For this table we took 7 crystals of space group P3m1 and ran HSE06@PBE calculations in GPAW 26.7.0 to get their minimum direct gaps. We did not relax the structures in these runs. That had been done beforehand with PBE. The mean atomic mass in the table was not a calculated result. It followed directly from the formula.

| crystal | mean atomic mass (u) | minimum direct gap (eV) |
|---|---|---|
| Na3Li3Bi2 | 63.5 | 0.63 |
| Si7Ge5 | 46.6 | 0.96 |
| ZnCd2TeSe2 | 96.0 | 1.22 |
| Al2InN3 | 35.1 | 2.19 |
| Zn2GeO3 | 41.9 | 2.20 |
| MgSiN2 | 20.1 | 2.86 |
| SiC2 | 17.4 | 4.05 |

The largest minimum direct gap in the table belonged to SiC2 (4.05 eV), and the smallest minimum direct gap belonged to Na3Li3Bi2 (0.63 eV). There was a rough trend the other way round: a higher mean atomic mass tended to come with a smaller minimum direct gap. ZnCd2TeSe2 and Na3Li3Bi2 were among the cases that broke the trend. With 96.0 u, ZnCd2TeSe2 had a mean atomic mass that was higher than the 63.5 u of Na3Li3Bi2, and still its minimum direct gap of 1.22 eV was larger than the 0.63 eV of Na3Li3Bi2. Averaged over the 3 crystals that contain silicon, the minimum direct gap came to 2.62 eV, and over the rest to 1.56 eV.